For 7 crystals of two elements, mean nearest-neighbour distance, formation energy and minimum direct gap were calculated with PBE in Quantum ESPRESSO, and the table gives the results. Mean atomic masses come from the formulas, not from the calculations.

| crystal | structure | mean atomic mass (u) | mean nearest-neighbour distance (Å) | formation energy (eV/atom) | minimum direct gap (eV) |
|---|---|---|---|---|---|
| MoSn2 | P6_222 | 111.1 | 2.9146 | 0.200 | 0.3 |
| CO2 | P6_422 | 14.7 | 1.3945 | -0.564 | 6.3 |
| RuSi | P2_13 | 64.6 | 2.3919 | -0.634 | 0.3 |
| WO3 | Cmcm | 58.0 | 1.8211 | -2.141 | 1.5 |
| HfO2 | P3_121 | 70.2 | 1.9551 | -3.257 | 4.5 |
| La2O3 | Pnma | 65.2 | 2.4199 | -3.324 | 2.8 |
| La2O3 | R-3c | 65.2 | 2.4097 | -3.374 | 4.1 |

Broadly, mean nearest-neighbour distance rises with mean atomic mass. The tendency fails for HfO2 and La2O3 (Pnma): mean atomic mass 70.2 u against 65.2 u, mean nearest-neighbour distance 1.9551 Å against 2.4199 Å. The crystal with the higher mean atomic mass, HfO2, has the smaller mean nearest-neighbour distance. Mean nearest-neighbour distance ranges from 1.3945 Å for CO2 to 2.9146 Å for MoSn2.